Calculated band gap, ionisation energy and electron affinity for films that contain iodine

For this comparison I took 11 films that contain iodine and calculated their band gap, ionisation energy and electron affinity with HSE06@PBE, using GPAW 26.7.0. The atomic positions and cells had been relaxed with PBE before I ran these calculations.

```
crystal        crystal structure    film  band gap (eV)  ionisation energy (eV)  electron affinity (eV)
NaAlAsI(110)                Fmmm   5.9 Å            1.4                     4.9                     3.5
AgIO4(110)                 I-42m  14.7 Å            2.0                     8.0                     6.0
Mg2AsI(11-20)                R3m   8.9 Å            2.0                     5.6                     3.5
BiSI(010)                   Pnma   6.2 Å            2.4                     6.2                     3.8
CsTlI2(10-10)              P-3m1  13.5 Å            3.6                     6.1                     2.5
LiPbIO(010)                 C2/m   4.1 Å            4.1                     6.0                     1.9
RbNaHI(110)                 P4mm   6.1 Å            4.1                     5.3                     1.2
CsRbI2(11-20)               R-3m  13.5 Å            4.3                     5.8                     1.6
CsI(110)               CsCl type   6.6 Å            4.3                     5.7                     1.4
SrI2(100)                   Pnma  18.9 Å            4.7                     6.9                     2.1
BaI2(010)                   Pnma   5.4 Å            5.2                     7.4                     2.2
```

The largest band gap in the table belongs to BaI2(010), at 5.2 eV, and the smallest to NaAlAsI(110), at 1.4 eV. The band gap and the electron affinity largely move against each other: the larger the one, the smaller the other, as a rule. The tendency does not hold for BaI2(010) compared with RbNaHI(110). Although the band gap of BaI2(010) is larger (5.2 eV against 4.1 eV), its electron affinity, 2.2 eV, is larger than the 1.2 eV of RbNaHI(110).